The values in this table come from LDA calculations in FLEUR MaX-R8.1 and cover the band gaps of 6 crystals that contain indium. The crystal structures come from a prior relaxation with PBEsol. The formula alone fixes the mean atomic mass, so this column is not a calculated result. Band gaps calculated with LDA are usually smaller than measured ones.

| crystal | structure | band gap (eV) | mean atomic mass (u) |
|---|---|---|---|
| In2TeS | R-3m | 0.000 | 97 |
| La6ZnInC2 | P4/mmm | 0.000 | 104 |
| Al3InSb2As2 | Amm2 | 0.234 | 74 |
| AlGa2InO6 | P-3m1 | 2.140 | 38 |
| VInO4 | Cmmm | 0.560 | 38 |
| GaIn2As2P | Imm2 | 0.000 | 80 |

A higher mean atomic mass tends to go with a smaller band gap in this table.